Crystals that contain ruthenium: mean nearest-neighbour distance and formation energy

Each row gives one of 10 crystals that contain ruthenium, with the mean nearest-neighbour distance and formation energy calculated with rev-vdW-DF2 in CP2K 2026.2.

```json
[
  {"crystal": "RuSnN2 (R3m)", "mean nearest-neighbour distance (Å)": 2.03, "formation energy (eV/atom)": 0.4018},
  {"crystal": "TaRuN2 (P-6)", "mean nearest-neighbour distance (Å)": 2.03, "formation energy (eV/atom)": -0.4147},
  {"crystal": "TaRuN2 (P-6m2)", "mean nearest-neighbour distance (Å)": 2.17, "formation energy (eV/atom)": -0.3293},
  {"crystal": "LiCu3Ru2S6 (C2/m)", "mean nearest-neighbour distance (Å)": 2.23, "formation energy (eV/atom)": -0.3806},
  {"crystal": "Ru2BrCl5 (Amm2)", "mean nearest-neighbour distance (Å)": 2.38, "formation energy (eV/atom)": -0.7064},
  {"crystal": "RuGe (P2_13)", "mean nearest-neighbour distance (Å)": 2.48, "formation energy (eV/atom)": -0.1603},
  {"crystal": "Zr2Ru3MoSi3 (Amm2)", "mean nearest-neighbour distance (Å)": 2.53, "formation energy (eV/atom)": -0.7014},
  {"crystal": "RuSbAs (Pmn2_1)", "mean nearest-neighbour distance (Å)": 2.54, "formation energy (eV/atom)": -0.1699},
  {"crystal": "TiAlRu (Amm2)", "mean nearest-neighbour distance (Å)": 2.58, "formation energy (eV/atom)": -0.4029},
  {"crystal": "RuBi2 (Pnnm)", "mean nearest-neighbour distance (Å)": 2.77, "formation energy (eV/atom)": 0.2062}
]
```

For Zr2Ru3MoSi3 and RuSbAs, the mean nearest-neighbour distance is close, at 2.53 Å and 2.54 Å. The formation energy, at -0.7014 eV/atom and -0.1699 eV/atom, is not. No clear link between the mean nearest-neighbour distance and the formation energy appears in these data.